### The minimum direct gaps of crystals of space group P6_3/mmc

We calculated the minimum direct gaps of 9 crystals of space group P6_3/mmc. The method was HISS, and the program was the unnamed code. The results fill the table below. The crystal structures were relaxed beforehand with a different method, r2SCAN. No calculation went into the mean atomic mass. The formula determines it.

| crystal | minimum direct gap (eV) | mean atomic mass (u) |
|---|---|---|
| LiO | 5.6 | 11 |
| AlAgO2 | 4.8 | 42 |
| GaInO3 | 4.6 | 47 |
| LiTaO2 | 3.0 | 55 |
| NaTaO2 | 2.9 | 59 |
| ZnMoN2 | 2.7 | 47 |
| KTaO2 | 2.5 | 63 |
| GaInS3 | 1.4 | 56 |
| YNbN2 | 1.0 | 52 |

- The minimum direct gap ranges from 1.0 eV for YNbN2 up to 5.6 eV for LiO.
- Crystals with a higher mean atomic mass mostly have a smaller minimum direct gap. The rule is not strict, though.
- Not every crystal fits. NaTaO2 has a higher mean atomic mass than YNbN2, 59 u against 52 u. Yet its minimum direct gap is larger, 2.9 eV against 1.0 eV.
- Look at LiTaO2 3.0 eV, NaTaO2 2.9 eV, KTaO2 2.5 eV. Only one element changes, down a single group, and the minimum direct gap goes down every time.
- Split the table in two. The 6 crystals that contain oxygen average 3.9 eV in minimum direct gap, the rest 1.7 eV.